## Calculated surface energy and mean nearest-neighbour distance of films that contain palladium

The table lists surface energy and mean nearest-neighbour distance for 10 films that contain palladium, calculated with SevenNet-l3i5 in SevenNet.

| crystal | crystal structure | film | surface energy (J/m²) | mean nearest-neighbour distance (Å) |
|---|---|---|---|---|
| Co3Pd(100) | Imm2 | 3.9 Å | 2.11 | 2.3464 |
| Ni2Pd3PtSi3(010) | Amm2 | 10.6 Å | 1.55 | 2.3632 |
| Fe3Pd(110) | Fm-3m | 8.3 Å | 1.80 | 2.4408 |
| FePd(10-10) | R-3m | 3.9 Å | 1.33 | 2.4469 |
| Ni3Pd(010) | P2_1/m | 3.6 Å | 1.68 | 2.4500 |
| PdIrGe(100) | P4/nmm | 9.6 Å | 1.26 | 2.4996 |
| HfPdSi(010) | Pnma | 7.7 Å | 1.90 | 2.5197 |
| Pd2TeSe(11-20) | P-6m2 | 4.1 Å | 0.12 | 2.5532 |
| LaInPd2(10-10) | P6_3/mmc | 4.0 Å | 1.09 | 2.7708 |
| PdBi2(001) | C2/m | 16.8 Å | 0.27 | 2.8323 |

Where the surface energy is higher, the mean nearest-neighbour distance is usually smaller. Compared with Ni2Pd3PtSi3(010), HfPdSi(010) has a higher surface energy (1.90 J/m² against 1.55 J/m²) but a larger mean nearest-neighbour distance (2.5197 Å against 2.3632 Å), contrary to the tendency. Of all entries, PdBi2(001) shows the largest mean nearest-neighbour distance (2.8323 Å) and Co3Pd(100) the smallest (2.3464 Å).